# Crystals of space group P-6m2: volume per atom and minimum direct gap

We calculate the volume per atom and minimum direct gap of 8 crystals of space group P-6m2 with optB88-vdW in CP2K 2026.2, and the following table reports the results. The mean atomic mass does not come from the calculations. It follows directly from the formula.

| crystal | volume per atom (Å³) | minimum direct gap (eV) | mean atomic mass (u) |
|---|---|---|---|
| BN | 8.96 | 4.524 | 12.41 |
| AlBPN | 16.07 | 0.927 | 20.69 |
| GaBPN | 15.64 | 0.962 | 31.38 |
| ScZn2S3F | 15.95 | 1.685 | 41.56 |
| Mg4As2Se | 28.36 | 0.389 | 46.58 |
| Mo2SeS3 | 18.97 | 0.838 | 61.18 |
| ScZn2Se3F | 18.14 | 1.237 | 61.66 |
| ZnPbS2 | 28.54 | 0.561 | 84.17 |

Crystals with a larger minimum direct gap mostly have a smaller volume per atom. ScZn2S3F and GaBPN depart from the trend. With a minimum direct gap of 1.685 eV, ScZn2S3F exceeds GaBPN (0.962 eV), yet the volume per atom of ScZn2S3F, 15.95 Å³, is larger than that of GaBPN, 15.64 Å³. If we separate the 3 crystals that contain boron from the rest, their mean volume per atom is 13.56 Å³, against 21.99 Å³ for the remainder. Among these crystals, ZnPbS2 has the largest volume per atom, 28.54 Å³, and BN the smallest, 8.96 Å³.